Calculations with HSE06 in VASP 6.6.1 gave band gap and maximum atomic spin moment for 7 crystals that contain barium. The table collects the results. These calculations start from structures relaxed with r2SCAN. Unlike the other columns, the mean atomic mass follows directly from the formula.

| crystal | structure | band gap (eV) | max. spin moment of an atom (μB) | mean atomic mass (u) |
|---|---|---|---|---|
| BaSrMn2O6 | P-6m2 | 2.73 | 2.93 | 43.08 |
| BaCrO3 | cubic perovskite | 0.00 | 2.25 | 47.46 |
| BaCaRu2O6 | I-42m | 0.00 | 1.42 | 47.55 |
| Ba2FeF6 | I4/mmm | 3.82 | 3.72 | 49.39 |
| Ba2TaFeO6 | Fm-3m | 2.82 | 4.24 | 60.74 |
| Ba2GaOsO6 | Fm-3m | 1.96 | 2.10 | 63.06 |
| Ba2WMoO6 | Fm-3m | 0.00 | 2.10 | 65.04 |

The maximum atomic spin moment and the band gap tend to rise together in this table. One exception is BaCrO3. Its maximum atomic spin moment of 2.25 μB exceeds the 2.10 μB of Ba2GaOsO6. Its band gap, 0.00 eV, is nevertheless smaller than the 1.96 eV of Ba2GaOsO6.